The band gaps of 9 crystals that contain cadmium in this table come from TASK calculations in VASP 6.6.1. Structures had been relaxed with HSE06 before these calculations. Mean atomic mass is fixed by the formula, so it is not a result of these calculations.

\begin{tabular}{lrrr}
\hline
crystal & structure & band gap (eV) & mean atomic mass (u) \\
\hline
Cd2SnO4 & Pbam & 2.001 & 58.2 \\
CdTe & wurtzite & 1.961 & 120.0 \\
AlGa3Cd4As4S4 & R3m & 1.907 & 69.6 \\
MgCd4Te4Se & R3m & 1.812 & 106.3 \\
BeCd4Te4Se & R3m & 1.787 & 104.8 \\
ZnCd4Te4Se & R3m & 1.647 & 110.4 \\
MnCd4Te4Se & R3m & 1.397 & 109.4 \\
CdPb4Te5 & C2/m & 1.031 & 157.9 \\
Cd4HgTe4Se & R3m & 0.928 & 124.0 \\
\hline
\end{tabular}

The band gap is largest for Cd2SnO4, at 2.001 eV, and smallest for Cd4HgTe4Se, at 0.928 eV. Where the mean atomic mass is higher, the band gap is usually smaller. The trend fails for CdTe against BeCd4Te4Se. Mean atomic mass: 120.0 u and 104.8 u. Band gap: 1.961 eV and 1.787 eV. So CdTe has the higher mean atomic mass, yet its band gap is larger. These calculations do not show whether all of these crystals can be made. Some exist only on paper.